# Calculated mean nearest-neighbour distance, band gap, electron affinity and surface energy of films that contain gallium

The table below lists 8 films that contain gallium with their mean nearest-neighbour distance, band gap, electron affinity and surface energy, all calculated with PBEsol in VASP 6.6.1.

| crystal | crystal structure | film | mean nearest-neighbour distance (Å) | band gap (eV) | electron affinity (eV) | surface energy (J/m²) |
|---|---|---|---|---|---|---|
| AlGa2Sb2P(11-20) | P3m1 | 8.4 Å | 2.50 | 0.727 | 4.1 | 0.5 |
| GaSb(110) | zinc blende | 13.0 Å | 2.64 | 0.365 | 4.1 | 0.6 |
| Ga2InN3(100) | Cmc2_1 | 14.9 Å | 1.95 | 1.167 | 4.9 | 1.7 |
| GaInN2(010) | Pmc2_1 | 17.5 Å | 1.99 | 0.482 | 4.7 | 1.6 |
| GaInSb2(11-20) | P3m1 | 6.7 Å | 2.69 | 0.467 | 4.5 | 0.4 |
| GaP(10-10) | wurtzite | 6.6 Å | 2.30 | 1.406 | 3.9 | 0.7 |
| GaAlN2(110) | P4/mmm | 8.3 Å | 2.04 | 0.964 | 3.4 | 1.2 |
| AlGaO3(10-11) | R-3 | 8.1 Å | 1.81 | 2.756 | 4.5 | 1.9 |

There is a tendency for the band gap to be smaller where the mean nearest-neighbour distance is larger. Compare GaP(10-10) with GaInN2(010): at 2.30 Å against 1.99 Å, the mean nearest-neighbour distance of GaP(10-10) is larger, while its band gap of 1.406 eV is larger than the 0.482 eV of GaInN2(010).

The extremes of the band gap are AlGaO3(10-11) at 2.756 eV and GaSb(110) at 0.365 eV. Of these crystals, 3 contain antimony. Their mean band gap is 0.520 eV, while the others have a mean of 1.355 eV.